Comparison of crystals that contain beryllium by density, volume per atom and band gap

We calculated the density, volume per atom and band gap for 9 crystals that contain beryllium using r2SCAN+D3(BJ) in GPAW, and the results are gathered in the table.

\begin{tabular}{lrrr}
\hline
crystal & density (g/cm³) & volume per atom (Å³) & band gap (eV) \\
\hline
BeTe (rock salt) & 6.02 & 18.841 & 0.00 \\
ZnBeTeSe (Pmm2) & 5.27 & 22.142 & 1.96 \\
ZnBeO2 (P3m1) & 4.81 & 9.184 & 2.84 \\
BeSe (zinc blende) & 4.31 & 16.963 & 3.09 \\
LiBeSb (P6\_3/mmc) & 4.01 & 19.031 & 1.25 \\
Be4I5Br3 (P1) & 3.92 & 32.143 & 4.74 \\
Be2IBr3 (Cm) & 3.67 & 28.980 & 5.42 \\
LiBe2BO3F2 (R32) & 2.55 & 8.814 & 7.36 \\
BeCl2 (Ibam) & 2.08 & 21.309 & 7.04 \\
\hline
\end{tabular}

Crystals with a larger band gap tend to have a lower density, though the trend has exceptions. A case that breaks the pattern is ZnBeO2. Its band gap of 2.84 eV is larger than the 1.25 eV of LiBeSb, and yet its density, at 4.81 g/cm³, is higher than the 4.01 g/cm³ of LiBeSb. The density spans a range from 2.08 g/cm³ for BeCl2 up to 6.02 g/cm³ for BeTe, which mark the lowest and highest values in the set.